### Values of maximum shift of a host atom, gap between filled and empty levels and defect formation energy calculated for point defects in crystals that contain oxygen

We calculated the maximum shift of a host atom, gap between filled and empty levels and defect formation energy of 11 point defects in crystals that contain oxygen with PBE in Quantum ESPRESSO and list the results below.

```
crystal    crystal structure                                     defect  max. shift of a host atom (Å)  gap between filled and empty levels (eV)  defect formation energy (eV)
WO3                ReO3 type                W vacancy, cell of 31 atoms                           0.03                                      0.00                        18.013
LaYAl2O6                 R32               La vacancy, cell of 39 atoms                           0.10                                      0.00                        12.371
LiNbO3                   R3c        Li-on-Nb antisite, cell of 40 atoms                           0.22                                      0.00                        11.836
BaZrO3      cubic perovskite               Ba vacancy, cell of 39 atoms                           0.12                                      0.00                         8.069
YTaO4                   P2/c  O vacancy (4-fold site), cell of 23 atoms                           0.10                                      1.20                         5.868
In2Si2O7                C2/m  O vacancy (site 2 of 3), cell of 32 atoms                           0.34                                      2.33                         5.101
Rb2Sn2O3                R-3m                O vacancy, cell of 27 atoms                           0.25                                      0.55                         3.944
Ca2Pt3O8                R-3m          Cu interstitial, cell of 27 atoms                           0.13                                      0.00                         2.036
Al2GaInO6              P-3m1           O interstitial, cell of 31 atoms                           0.71                                      2.54                         2.003
ScInO3              P6_3/mmc          Sc interstitial, cell of 31 atoms                           0.93                                      0.00                         1.037
GeSn3O8                 Immm           H interstitial, cell of 25 atoms                           0.32                                      0.00                         0.543
```

The maximum shift of a host atom ranges from 0.03 Å for the W vacancy in WO3 to 0.93 Å for the Sc interstitial in ScInO3. The defect formation energy broadly decreases as the maximum shift of a host atom increases across the table. The Li-on-Nb antisite in LiNbO3 is an exception: its maximum shift of a host atom is larger than that of the O vacancy in YTaO4 (0.22 Å against 0.10 Å), yet its defect formation energy is higher (11.836 eV against 5.868 eV). The 3 crystals that contain indium have a mean maximum shift of a host atom of 0.66 Å, the others one of 0.16 Å.

All defects are taken as neutral, with energies for atoms exchanged with the pure elements.